The table reports volume per atom, formation energy, effective hole mass and effective electron mass for 14 crystals of space group P-6m2. These values were not measured but calculated, with r2SCAN+D3(BJ) in GPAW.

```
crystal	volume per atom (Å³)	formation energy (eV/atom)	hole mass (mₑ)	electron mass (mₑ)
InTe	35.565	-0.452	0.2	0.1
AlInTe2	33.404	-0.430	0.3	0.4
GaInTe2	32.745	-0.425	0.2	0.3
In4Se3S	28.609	-0.689	0.3	0.1
In2SeS	27.815	-0.712	0.3	0.2
Ga2TeSe	27.464	-0.528	0.2	0.1
GaInSe2	26.803	-0.658	0.3	0.1
GaSe	24.561	-0.688	0.3	0.1
GaInS2	23.853	-0.775	0.5	0.2
Al2SeS	23.280	-0.929	0.6	0.5
WMoSe2S2	19.109	-0.839	0.8	0.6
BaCaO2	17.038	-2.843	1.0	0.6
CaPbO2	15.485	-2.033	0.8	1.0
SrCaO2	15.221	-3.009	0.9	0.8
```

Values of the volume per atom range from 15.221 Å³ for SrCaO2 to 35.565 Å³ for InTe. Crystals with a higher formation energy tend to have a larger volume per atom as well.

The tendency does not hold for GaInTe2 and InTe. With a formation energy of -0.425 eV/atom, GaInTe2 exceeds InTe (-0.452 eV/atom), but its volume per atom, 32.745 Å³, is smaller than that of InTe, 35.565 Å³. A mean volume per atom of 15.915 Å³ is obtained for the 3 crystals that contain calcium, and one of 27.564 Å³ for the rest.